### Calculated maximum gap near the Fermi level, distance to the site's neighbours and change in volume per atom of point defects in crystals that contain nitrogen

Listed here are 9 point defects in crystals that contain nitrogen together with their maximum gap near the Fermi level, distance to the site's neighbours and change in volume per atom, which were computed with PBE using GPAW 26.7.0.

```
crystal	crystal structure	defect	max. gap near the Fermi level (eV)	mean distance to neighbours (Å)	change in volume (%)
Sr2NCl	R-3m	25% O	1.72	2.654	-2.140
AlIn2N3	P3m1	5.56% C	0.30	2.134	0.713
Al2InN3	Cm	Ge-doped, cell of 36 atoms	1.61	1.935	1.151
Si2GeN4	R3m	O-doped, cell of 28 atoms	1.74	1.971	1.597
YScInN3	I4mm	16.7% O	0.48	2.386	1.718
Si5GeN8	Pm	12.5% C	2.26	1.874	2.321
ScAl5N6	R32	16.7% C	2.27	2.085	2.830
B4PN3	Cm	Si-doped, cell of 32 atoms	0.69	1.913	4.902
BN	I-4m2	25% Si, −2% biaxial strain in the (001) plane	3.02	1.709	7.998
```

There is a general tendency for the change in volume per atom to be smaller in crystals whose distance to the site's neighbours is larger. YScInN3 with 16.7% O and Ge-doped Al2InN3 go against this: YScInN3 with 16.7% O has the larger distance to the site's neighbours of the two (2.386 Å against 1.935 Å), yet its change in volume per atom is larger (1.718 % against 1.151 %).